This table covers 13 crystals that contain oxygen. The columns give band gaps, calculated with rSCAN using VASP. Before these calculations, the structures had been relaxed with r2SCAN. The mean atomic mass column is derived from the formula alone.

\begin{tabular}{lrrr}
\hline
crystal & structure & mean atomic mass (u) & band gap (eV) \\
\hline
InAgO & Cmme & 79.56 & 0.0 \\
WO2 & P4\_2/mnm & 71.95 & 0.0 \\
Hf3NbO8 & P2/m & 63.03 & 0.0 \\
Ba2TiTaO6 & P4/mmm & 59.95 & 0.0 \\
Sr2SnPbO6 & P4/mmm & 59.71 & 0.2 \\
Ta2NiO6 & P4\_2/mnm & 57.40 & 2.2 \\
Sr2HfSnO6 & P4/mmm & 56.84 & 3.4 \\
SrZrTiPbO6 & Pmm2 & 52.99 & 2.7 \\
BaSrZrTiO6 & P4/nmm & 46.00 & 2.8 \\
Ag2CO3 & P2\_1/m & 45.96 & 0.8 \\
Ca2WTeO8 & I-4 & 43.30 & 3.6 \\
Ca2Nb2O7 & C2/m & 34.36 & 4.5 \\
TiO2 & P4\_2/mnm & 26.62 & 2.2 \\
\hline
\end{tabular}

Where the band gap is larger, the mean atomic mass is usually lower. One exception involves Sr2HfSnO6 and TiO2. Of the two, Sr2HfSnO6 has the larger band gap, 3.4 eV to 2.2 eV. Its mean atomic mass, at 56.84 u, is higher than the 26.62 u of TiO2. SrZrTiPbO6 and Ag2CO3 form one more exception. SrZrTiPbO6 has the larger band gap of the two, 2.7 eV against 0.8 eV. Its mean atomic mass is higher all the same, 52.99 u against 45.96 u.